## Computed maximum gap near the Fermi level and distance to the site's neighbours in point defects in crystals that contain indium

In this table you will find 7 point defects in crystals that contain indium. I computed their maximum gap near the Fermi level and distance to the site's neighbours with PBEsol, running VASP 6.6.1.

| crystal | crystal structure | defect | max. gap near the Fermi level (eV) | mean distance to neighbours (Å) |
|---|---|---|---|---|
| InTe | – | 25% Pb, sheet | 0.474 | 3.00 |
| Al2GaInSb4 | Cm | 12.5% Te | 0.299 | 2.82 |
| InAs | zinc blende | Te-doped, cell of 32 atoms | 0.205 | 2.80 |
| Ga2InP3 | I-4m2 | 6.67% Si | 1.002 | 2.46 |
| In2O3 | R-3c | Cd-doped, cell of 30 atoms | 0.802 | 2.27 |
| InAlN2 | P3m1 | Cd-doped, cell of 36 atoms | 0.960 | 2.25 |
| AlGaIn2O6 | R3 | Ge-doped, cell of 40 atoms | 1.790 | 1.97 |

Where the maximum gap near the Fermi level is larger, the distance to the site's neighbours is mostly smaller. Not every pair fits. For InTe with 25% Pb and Te-doped InAs the maximum gap near the Fermi level is 0.474 eV and 0.205 eV, the distance to the site's neighbours 3.00 Å and 2.80 Å, so InTe with 25% Pb has the larger distance to the site's neighbours in spite of its larger maximum gap near the Fermi level. I find the largest distance to the site's neighbours for InTe with 25% Pb, at 3.00 Å, and the smallest for Ge-doped AlGaIn2O6, at 1.97 Å.